Calculated values of band gaps for crystals that contain nitrogen

For 10 crystals that contain nitrogen, the band gaps were calculated with PBE+D4 using CP2K, and the results are given in the table. The calculations were carried out on structures that had already been relaxed with PBE+D3(BJ). Unlike the other quantities, the mean atomic mass was not calculated but derived from the formula.

```
crystal      structure  mean atomic mass (u)  band gap (eV)
BNO2              Pmm2                  14.2            0.3
B4AsN3            Pmm2                  20.0            0.0
Al4B4As3PN4      P-6m2                  28.9            0.0
AlB5N6           P-6m2                  13.8            3.1
Al2B2AsPN2        Pmm2                  26.2            0.0
Al2PN            P-6m2                  24.7            0.4
B4SbN3            Pmm2                  25.9            0.0
B2AsN             Pmm2                  27.6            0.0
GaAlN2            Amm2                  31.2            1.5
InSbPN            P3m1                  70.4            0.2
```

A clear correlation between mean atomic mass and band gap is not found in the present data.